# Computed maximum zone-centre phonon frequency without LO shift, shear modulus, volume per atom and bulk modulus for crystals of space group Amm2 that contain iron

Listed below are the maximum zone-centre phonon frequency without LO shift, shear modulus, volume per atom and bulk modulus of 8 crystals of space group Amm2 that contain iron. All values are calculated, with SevenNet-0 as the method and SevenNet 0.13.0 as the program.

| crystal | max. phonon at Γ, no LO shift (cm⁻¹) | shear modulus (GPa) | volume per atom (Å³) | bulk modulus (GPa) |
|---|---|---|---|---|
| FeCu2Sn | 219.5 | 34 | 14.16 | 120.1 |
| Ba2NbFeO6 | 643.9 | 63 | 14.05 | 120.3 |
| Mn3Ga2Fe3 | 254.7 | 36 | 12.01 | 94.4 |
| MnFeNi9Pt | 269.6 | 59 | 11.42 | 195.2 |
| MnFe2Co2Ni7 | 286.4 | 58 | 11.05 | 149.6 |
| Fe3Co7 | 284.3 | 54 | 10.99 | 129.3 |
| MnFeB2 | 644.0 | 88 | 8.15 | 230.8 |
| FeCoB2 | 687.1 | 93 | 7.86 | 275.7 |

The values of shear modulus are bounded by those of FeCoB2 and FeCu2Sn, at 93 GPa and 34 GPa respectively. Where the shear modulus is higher, the maximum zone-centre phonon frequency without LO shift is usually higher too. One departure from the trend concerns MnFeNi9Pt and MnFe2Co2Ni7. With a shear modulus of 59 GPa, MnFeNi9Pt lies above MnFe2Co2Ni7 at 58 GPa, but its maximum zone-centre phonon frequency without LO shift, 269.6 cm⁻¹, is lower than that of MnFe2Co2Ni7, 286.4 cm⁻¹.